**Comparing minimum direct gap and bulk modulus in crystals that contain germanium**

Each row is one of 17 crystals that contain germanium, with its minimum direct gap and bulk modulus as calculated with rVV10 in the unnamed plane-wave code.

| crystal | minimum direct gap (eV) | bulk modulus (GPa) |
|---|---|---|
| GeTe (Pnma) | 0.723 | 27.50 |
| Ge2Sn2TeSe2S (Pm) | 0.713 | 27.55 |
| GeBiSbTe4 (R-3m) | 0.390 | 35.50 |
| GeS2 (P4_2/nmc) | 0.908 | 34.91 |
| Ge2BrN (Pmn2_1) | 1.099 | 28.41 |
| CdGe2Br6 (P-3m1) | 2.097 | 21.61 |
| Sc4GeTe7 (P-3m1) | 1.036 | 32.88 |
| Sc2GeSb2Te7 (P3m1) | 0.527 | 37.18 |
| ScGe2SbTe5 (P3m1) | 0.464 | 41.52 |
| Ge3As2P (C2/m) | 0.208 | 36.94 |
| CdGe2Cl6 (P-3m1) | 2.642 | 23.23 |
| CdGe2I6 (P-3m1) | 1.909 | 19.84 |
| Sc2Ge2Te5 (P-3m1) | 0.850 | 36.02 |
| HgGe2Br6 (P-3m1) | 1.731 | 21.62 |
| GePbI2Br2 (P2/m) | 1.758 | 19.20 |
| Ge2SeS (Pm) | 1.183 | 39.11 |
| GeSnF4 (P2_1) | 4.075 | 21.71 |

If we look down the bulk modulus column, ScGe2SbTe5 has the highest bulk modulus, 41.52 GPa, while GePbI2Br2 has the lowest bulk modulus, 19.20 GPa. On the whole, bulk modulus and minimum direct gap pull in opposite directions, in the sense that crystals whose bulk modulus is higher mostly have a smaller minimum direct gap. Take Ge2SeS and Ge2Sn2TeSe2S, though. The bulk modulus of Ge2SeS is higher, 39.11 GPa to 27.55 GPa, but its minimum direct gap, at 1.183 eV, is larger than the 0.713 eV of Ge2Sn2TeSe2S.